Each row is one of 7 crystals of space group I4/mmm. The columns give the maximum zone-centre phonon frequency without LO shift, minimum optical phonon frequency and density. These are calculated values (r2SCAN, VASP).

| crystal | max. phonon at Γ, no LO shift (cm⁻¹) | min. optical phonon at Γ (cm⁻¹) | density (g/cm³) |
|---|---|---|---|
| ScAu2 | 213.5 | 91.85 | 13.2 |
| NiAuSn | 198.8 | 63.32 | 12.0 |
| Cr2Al | 405.1 | 227.20 | 5.9 |
| Y2TeO2 | 517.3 | 66.39 | 5.8 |
| Sr2MoO4 | 684.7 | 106.94 | 5.7 |
| Sr4P2O | 384.5 | 56.52 | 3.8 |
| MgN2 | 1533.2 | 183.28 | 3.0 |

The density is highest for ScAu2 (13.2 g/cm³) and lowest for MgN2 (3.0 g/cm³). As a rule, a higher density comes with a lower maximum zone-centre phonon frequency without LO shift. There may be exceptions.

Compare Y2TeO2 (density 5.8 g/cm³, maximum zone-centre phonon frequency without LO shift 517.3 cm⁻¹) with Sr4P2O (density 3.8 g/cm³, maximum zone-centre phonon frequency without LO shift 384.5 cm⁻¹). Y2TeO2 has the higher density, yet the higher maximum zone-centre phonon frequency without LO shift. Group the crystals by whether they contain oxygen. The 3 that do have a mean density of 5.1 g/cm³. Those that do not have a mean of 8.5 g/cm³.